For 10 crystals that contain titanium I computed the mean nearest-neighbour distance and density with MACE-MPA-0. The calculations were carried out in MACE, and the table summarizes the results.

| crystal | structure | mean nearest-neighbour distance (Å) | density (g/cm³) |
|---|---|---|---|
| Ti3CdNi3Si2 | Amm2 | 2.42 | 6.40 |
| Ti2SnO6 | C2 | 1.84 | 2.87 |
| Ca2TiRuO6 | I4/m | 2.06 | 4.61 |
| TiCrS2 | P-3m1 | 2.48 | 4.46 |
| HfTiGe2O8 | C222 | 1.94 | 5.77 |
| MgTi4O8 | R-3m | 2.02 | 3.78 |
| TiSi2GeO8 | C2 | 1.66 | 2.52 |
| Ti2SiGe | Pmn2_1 | 2.51 | 5.30 |
| Hf3TiS8 | P-4m2 | 2.50 | 5.83 |
| Ti5V3Cr16 | P-43m | 2.54 | 6.41 |

Crystals with a larger mean nearest-neighbour distance tend to have a higher density as well, although the trend is not strict. I find a departure from this tendency in TiCrS2 and HfTiGe2O8. The mean nearest-neighbour distance is 2.48 Å for TiCrS2 and 1.94 Å for HfTiGe2O8, so it is larger for TiCrS2, yet the density of TiCrS2, 4.46 g/cm³, is lower than the 5.77 g/cm³ of HfTiGe2O8.